# Results for point defects in crystals that contain magnesium: gap between filled and empty levels and maximum atomic spin moment

We calculated gap between filled and empty levels and maximum atomic spin moment for 10 point defects in crystals that contain magnesium with TASK in VASP, and the results are collected in the table below. Structural relaxation was done separately and earlier, with r2SCAN.

```
crystal     crystal structure                             defect  gap between filled and empty levels (eV)  max. spin moment of an atom (μB)
MgCN2                P6_3/mmc         Au-doped, cell of 72 atoms                                      0.57                               0.4
MgSiN2                 Pna2_1          V-doped, cell of 32 atoms                                      0.71                               1.1
Mg3BN3                 P4/mmm         Si-doped, cell of 56 atoms                                      0.00                               0.2
La2MgGeO6                 R-3         In-doped, cell of 40 atoms                                      0.00                               0.1
MgMnCr4Se8              F-43m  Cr interstitial, cell of 29 atoms                                      0.00                               4.4
Mg2SiO4                 P-3m1         Bi-doped, cell of 42 atoms                                      0.88                               0.3
MgSiO3                   C2/c                             25% Sb                                      0.90                               0.2
MgO2                     Pa-3         Li-doped, cell of 48 atoms                                      0.00                               0.1
Mg3MoN4                Pmn2_1         Ag-doped, cell of 32 atoms                                      0.35                               0.3
MgSe              zinc blende         Pt-doped, cell of 54 atoms                                      0.00                               1.0
```

Taking the 3 crystals that contain silicon as one group, their mean gap between filled and empty levels is 0.83 eV, while the rest of the table averages 0.13 eV. We could not find any clear link between maximum atomic spin moment and gap between filled and empty levels in these results.